## Computed values for crystals that contain oxygen: density and mean nearest-neighbour distance

For 16 crystals that contain oxygen, the density and mean nearest-neighbour distance were calculated with SevenNet-l3i5, using SevenNet 0.13.0, and are collected in the table below. The mean atomic mass is simply worked out from the formula, not obtained from the calculations.

```
crystal     structure  density (g/cm³)  mean atomic mass (u)  mean nearest-neighbour distance (Å)
ScZn2Al3O8         Cm            4.317                    27                                 1.92
SrCaTi2O6        P4mm            4.346                    32                                 2.03
LaTiSbO6         P312            5.351                    45                                 2.04
ZrHfTi2O8        Pmm2            6.640                    41                                 2.10
ZrPbBi2O6       I-42m            8.291                    81                                 2.25
Mg2ZnCuO4         R3m            5.131                    30                                 2.13
HfTiO4           Pmma            6.207                    48                                 2.00
SiGeN2O          P2_1            3.658                    29                                 1.71
K2TaNbO6         I4mm            5.558                    45                                 2.13
Sr2TaBiO6        Pmm2            6.416                    66                                 2.12
Zr2HfTiO8          P1            6.352                    45                                 2.02
VO2              Imma            2.744                    28                                 1.83
BaCaHf2O6        Pmm2            7.257                    63                                 2.17
Sr2TiTaO6      P4/mmm            6.403                    50                                 2.15
YNbCd2O6        Fm-3m            5.663                    50                                 2.21
HfSnO4           R-3m            8.953                    60                                 2.20
```

On the whole, the mean atomic mass and the density rise together: where the mean atomic mass is higher, the density is mostly higher too. An exception can be seen in YNbCd2O6 and ZrHfTi2O8. With a mean atomic mass of 50 u against 41 u, YNbCd2O6 has the higher mean atomic mass, and still its density is lower: 5.663 g/cm³ against 6.640 g/cm³ for ZrHfTi2O8. Although the atoms of YNbCd2O6 are heavier, YNbCd2O6 is the less dense of the two, because its atoms take up more room: 14.7 Å³ per atom against 10.3 Å³ for ZrHfTi2O8. The density ranges from 2.744 g/cm³ for VO2 to 8.953 g/cm³ for HfSnO4.